## Substitution energy and distance to the site's neighbours of selenium-doped crystals that contain arsenic

Here 14 selenium-doped crystals that contain arsenic are set side by side by their substitution energy and distance to the site's neighbours. Every value was computed with PBE using the unnamed code.

```
crystal     crystal structure                      defect  substitution energy (eV)  mean distance to neighbours (Å)
Ga4Sb2AsP                  Pm  Se-doped, cell of 32 atoms                       0.2                             2.62
GaInAsP            I2_12_12_1  Se-doped, cell of 32 atoms                       0.2                             2.67
AlInBiAs                  R3m  Se-doped, cell of 28 atoms                      -0.1                             2.77
Ta2AsP                   Imm2  Se-doped, cell of 36 atoms                       1.0                             2.62
Al2SbAs                    Cm  Se-doped, cell of 24 atoms                       0.3                             2.65
K2GeAs2                  Ibam  Se-doped, cell of 30 atoms                      -0.5                             2.71
GaInBAs3                 P3m1  Se-doped, cell of 24 atoms                      -0.4                             2.81
Al3AsP2                  P3m1  Se-doped, cell of 48 atoms                       0.8                             2.55
Nb4As3P                    C2  Se-doped, cell of 32 atoms                       0.0                             2.61
SrCu4As2                 R-3m  Se-doped, cell of 28 atoms                       0.0                             2.53
Nb4AsP3                    Cc  Se-doped, cell of 32 atoms                       0.6                             2.62
GaIn3As2P2                R3m  Se-doped, cell of 32 atoms                       0.0                             2.70
GaB5As6                    Cm  Se-doped, cell of 36 atoms                       1.5                             2.16
AlGa2AsP2                P3m1  Se-doped, cell of 24 atoms                       0.4                             2.56
```

In most cases, the crystals with the higher substitution energy turn out to be the ones with the smaller distance to the site's neighbours. Not every crystal follows suit. Although Se-doped Ta2AsP exceeds Se-doped SrCu4As2 in substitution energy, with 1.0 eV against 0.0 eV, its distance to the site's neighbours of 2.62 Å is larger than that of Se-doped SrCu4As2, which is 2.53 Å. Averaged over the 4 crystals that contain indium, the distance to the site's neighbours comes to 2.74 Å. The remaining crystals average 2.56 Å.